Calculations with PET-MAD-S 1.6 in UPET 0.3.1 were carried out for 9 films with (11-20) faces that contain arsenic. The table gives the resulting mean nearest-neighbour distance and surface energy.

| crystal | crystal structure | film | mean nearest-neighbour distance (Å) | surface energy (J/m²) |
|---|---|---|---|---|
| Mg2AsCl(11-20) | R3m | 6.5 Å | 2.53 | 0.36 |
| AlIn4As4P(11-20) | R3m | 4.3 Å | 2.51 | 0.53 |
| Al2In3Sb3As2(11-20) | R3m | 6.7 Å | 2.62 | 0.55 |
| Al2Ga3Sb3As2(11-20) | R3m | 8.5 Å | 2.53 | 0.62 |
| Al2BAs3(11-20) | P3m1 | 9.5 Å | 2.24 | 0.68 |
| AlGa2SbAs2(11-20) | P3m1 | 6.2 Å | 2.47 | 0.69 |
| Al3AsP2(11-20) | P3m1 | 3.9 Å | 2.31 | 0.74 |
| AlGa2As3(11-20) | P3m1 | 10.2 Å | 2.44 | 0.74 |
| Ga3AsP2(11-20) | P3m1 | 5.8 Å | 2.35 | 0.84 |

The mean nearest-neighbour distance ranges from 2.24 Å for Al2BAs3(11-20) to 2.62 Å for Al2In3Sb3As2(11-20). Crystals with a higher surface energy tend to have a smaller mean nearest-neighbour distance. AlGa2As3(11-20) and Al2BAs3(11-20) run against this tendency. AlGa2As3(11-20) has the higher surface energy of the two (0.74 J/m² against 0.68 J/m²), yet its mean nearest-neighbour distance is larger (2.44 Å against 2.24 Å).